This table holds calculated Poisson's ratio, transverse speed of sound and maximum zone-centre phonon frequency without LO shift for 11 crystals that contain niobium. The method is LDA, and the program is GPAW.

\begin{tabular}{lrrr}
\hline
crystal & Poisson's ratio & transverse speed of sound (km/s) & max. phonon at Γ, no LO shift (cm⁻¹) \\
\hline
TaNbC2 (P-3m1) & 0.27 & 3.981 & 633.77 \\
NbMo3 (P4/mmm) & 0.31 & 3.353 & 275.58 \\
NaNbSeS (P-6m2) & 0.24 & 3.146 & 413.57 \\
NbSiC2 (P-4m2) & 0.39 & 3.144 & 709.39 \\
NbMo (CsCl type) & 0.33 & 3.026 & 261.00 \\
NbIr (P4/mmm) & 0.32 & 2.772 & 210.11 \\
NbGe (rock salt) & 0.33 & 2.766 & 271.41 \\
Nb2WMo (P2/m) & 0.34 & 2.713 & 267.55 \\
NbAlCu2 (Heusler) & 0.39 & 2.404 & 275.97 \\
TaNbW2 (F-43m) & 0.35 & 2.335 & 239.26 \\
Ta3Nb (P4/mmm) & 0.37 & 1.990 & 196.72 \\
\hline
\end{tabular}

Crystals with a higher maximum zone-centre phonon frequency without LO shift mostly have a higher transverse speed of sound too. NbMo and NbAlCu2 are one counterexample. The maximum zone-centre phonon frequency without LO shift of NbAlCu2 (275.97 cm⁻¹) is higher than that of NbMo (261.00 cm⁻¹), but the transverse speed of sound of NbAlCu2 (2.404 km/s) is lower than that of NbMo (3.026 km/s). Compare NbSiC2 with NbMo3 as well. The maximum zone-centre phonon frequency without LO shift is higher for NbSiC2 (709.39 cm⁻¹) than for NbMo3 (275.58 cm⁻¹), and still the transverse speed of sound of NbSiC2 is lower: 3.144 km/s against 3.353 km/s. The maximum zone-centre phonon frequency without LO shift ranges from 196.72 cm⁻¹ for Ta3Nb up to 709.39 cm⁻¹ for NbSiC2. NbMo3 (maximum zone-centre phonon frequency without LO shift 275.58 cm⁻¹) and NbAlCu2 (maximum zone-centre phonon frequency without LO shift 275.97 cm⁻¹) are nearly level in maximum zone-centre phonon frequency without LO shift. In transverse speed of sound they differ clearly, 3.353 km/s against 2.404 km/s.